# Computed density and density of states near the Fermi level for crystals that contain sulfur

Using VASP 6.6.1 at the PBE level, I obtained the density and density of states near the Fermi level of 7 crystals that contain sulfur, as listed below.

| crystal | structure | density (g/cm³) | DOS within 0.2 eV of the Fermi level (states/eV per atom) |
|---|---|---|---|
| Cs2BaZrS4 | P-3m1 | 4.10 | 1.01 |
| LuRuS2 | R-3m | 8.43 | 0.74 |
| TeS3 | Im-3m | 4.41 | 0.61 |
| SnSO | P4/nmm | 5.48 | 0.50 |
| SrFeSO | Pmmm | 4.24 | 0.49 |
| Au2As2TeSe2S3 | Cm | 5.52 | 0.38 |
| ZrHfTiS6 | P3m1 | 5.11 | 0.34 |

In this table Cs2BaZrS4 has the highest density of states near the Fermi level, 1.01 states/eV per atom, and ZrHfTiS6 the lowest, 0.34 states/eV per atom. In this table I find no clear relation between the density of states near the Fermi level and the density.